### Calculated distance to the site's neighbours and substitution energy of point defects in crystals that contain platinum

For 14 point defects in crystals that contain platinum, the distance to the site's neighbours and substitution energy were calculated with r2SCAN+D3(BJ) using VASP, and the results are collected in the following table.

| crystal | crystal structure | defect | mean distance to neighbours (Å) | substitution energy (eV) |
|---|---|---|---|---|
| PtSnSe2S2 | P2/m | Rh-doped, cell of 24 atoms | 2.4562 | 0.1 |
| PtTe2 | CdI2 type | Bi-doped, cell of 27 atoms | 2.7861 | 0.0 |
| Pt2SnSe6 | P-3m1 | Cl-doped, cell of 36 atoms | 2.5727 | 0.5 |
| PtSe2 | CdI2 type | Sb-doped, cell of 27 atoms | 2.6804 | 0.9 |
| Hf2PtS6 | P-3m1 | I-doped, cell of 36 atoms | 2.9213 | 1.2 |
| PtSn2S6 | C2/m | Br-doped, cell of 27 atoms | 2.8001 | 0.6 |
| PtSnS4 | P-3m1 | As-doped, cell of 24 atoms | 2.4545 | 1.0 |
| Pt4Se5S3 | P3m1 | P-doped, cell of 36 atoms | 2.3880 | 0.3 |
| Pt3Se5S | Cm | As-doped, cell of 27 atoms | 2.5067 | 0.2 |
| PdPtTeS | R3m | Sb-doped, cell of 28 atoms | 2.5486 | -0.1 |
| Pt3TeSe5 | P3m1 | Ga-doped, cell of 36 atoms | 2.5972 | -0.5 |
| ZrPtSe2S2 | P3m1 | Cl-doped, cell of 24 atoms | 2.6750 | -0.1 |
| Pt3Te2Se2S2 | P3m1 | N-doped, cell of 36 atoms | 2.2180 | 3.5 |
| TiPtS4 | P-3m1 | Cl-doped, cell of 24 atoms | 2.5528 | -0.6 |

The values of distance to the site's neighbours span the interval between N-doped Pt3Te2Se2S2, at 2.2180 Å, and I-doped Hf2PtS6, at 2.9213 Å. In this table, the distance to the site's neighbours and the substitution energy show no clear relation to each other. Of the crystals listed, 8 contain selenium. Their mean distance to the site's neighbours is 2.5118 Å, while the mean for all others is 2.6772 Å.

The defects are neutral, and their energies refer to atoms exchanged with the pure elements.